We calculated degree of spin polarisation near the Fermi level and Fermi velocity for 8 crystals that contain titanium. The method was PBEsol and the program was SIESTA. The results are collected in the table below. The atomic positions and cell shapes had already been relaxed with PBE. The present calculations start from those structures.

| crystal | degree of spin polarisation (%) | mean Fermi velocity (×10⁵ m/s) |
|---|---|---|
| TiCo3 (I4/mmm) | 68 | 2.171 |
| KTiS2 (R-3m) | 53 | 2.023 |
| TiVMnCo (P4mm) | 43 | 2.188 |
| TiN (WC type) | 32 | 2.709 |
| TiSi2 (fluorite) | 17 | 3.515 |
| TiIn (WC type) | 12 | 2.502 |
| TiMnSbAs (P3m1) | 10 | 3.202 |
| TiAu3 (I4/mmm) | 7 | 3.480 |

Sorting the rows by Fermi velocity reveals a pattern. Crystals whose Fermi velocity is higher tend to have a degree of spin polarisation near the Fermi level that is lower, though not in every case. The tendency does not hold everywhere. Take TiSi2 and TiMnSbAs. The Fermi velocity of TiSi2 is 3.515 ×10⁵ m/s and that of TiMnSbAs is 3.202 ×10⁵ m/s, so TiSi2 has the higher Fermi velocity. Even so, the degree of spin polarisation near the Fermi level of TiSi2 is higher than that of TiMnSbAs, 17 % compared with 10 %.